Unnamed-code calculations with r2SCAN give the distance to the site's neighbours and gap between filled and empty levels listed here for 6 point defects in crystals that contain oxygen.

```
crystal,crystal structure,defect,mean distance to neighbours (Å),gap between filled and empty levels (eV)
CaWO4,I4_1/a,25% Mg,2.341,4.34
AuPO4,C2/c,6.25% Se,2.188,1.23
Bi2TeO2,I4/mmm,25% Sb,2.139,0.24
Ta2O5,Cmmm,25% Pd,1.959,0.15
TiO2,Pnnm,"F-doped, −1.5% biaxial strain in the (100) plane, cell of 48 atoms",2.119,0.00
BiVO4,I4_1/a,"W-doped, cell of 24 atoms",1.817,0.00
```

The largest distance to the site's neighbours belongs to CaWO4 with 25% Mg (2.341 Å), the smallest to W-doped BiVO4 (1.817 Å). A larger distance to the site's neighbours is mostly found in crystals whose gap between filled and empty levels is larger. Compare Ta2O5 with 25% Pd and F-doped TiO2: the gap between filled and empty levels is larger for Ta2O5 with 25% Pd (0.15 eV, against 0.00 eV), but the distance to the site's neighbours is smaller (1.959 Å, against 2.119 Å).